**Crystals of space group P6_3mc: volume per atom and density**

This table covers volume per atom and density for 10 crystals of space group P6_3mc. The numbers come from calculations. They were run in VASP with PBE. The mean atomic mass is not a calculated result. It follows from the formula. PBE tends to overestimate volumes slightly. This makes its densities slightly too low.

| crystal | volume per atom (Å³) | density (g/cm³) | mean atomic mass (u) |
|---|---|---|---|
| Re | 17.6 | 17.60 | 186.2 |
| BiAs | 34.7 | 6.79 | 142.0 |
| Te | 48.1 | 4.41 | 127.6 |
| CdHg2Se3 | 30.5 | 6.82 | 125.1 |
| WC | 12.2 | 13.36 | 97.9 |
| Sr | 55.4 | 2.63 | 87.6 |
| Zr3H | 18.4 | 6.20 | 68.7 |
| AlB2As3 | 16.9 | 4.47 | 45.6 |
| GaSi2 | 18.5 | 3.76 | 42.0 |
| BeSeO4 | 17.8 | 2.37 | 25.3 |

Re has the highest density in the table, at 17.60 g/cm³. BeSeO4 has the lowest, at 2.37 g/cm³. Compare the mean atomic mass with the density. Crystals with a higher mean atomic mass mostly have a higher density too. This is a tendency, not a rule. An exception is BiAs compared with WC. Its mean atomic mass is higher: 142.0 u versus 97.9 u. Its density is lower: 6.79 g/cm³ versus 13.36 g/cm³. BiAs is the less dense crystal, although its atoms are heavier. The volume per atom settles it. It is 34.7 Å³ for BiAs and 12.2 Å³ for WC. Density equals mean atomic mass over volume per atom. The larger volume outweighs the larger mass. The same kind of exception appears with Te and Zr3H. Te has the higher mean atomic mass of the two. It has 127.6 u, and Zr3H has 68.7 u. The density of Te is nonetheless lower. Te has 4.41 g/cm³, and Zr3H has 6.20 g/cm³. The atoms of Te are heavier than those of Zr3H. Still, Te is less dense. Its volume per atom is 48.1 Å³. For Zr3H it is 18.4 Å³. Density is mean atomic mass divided by volume per atom. So this difference in volume explains the result.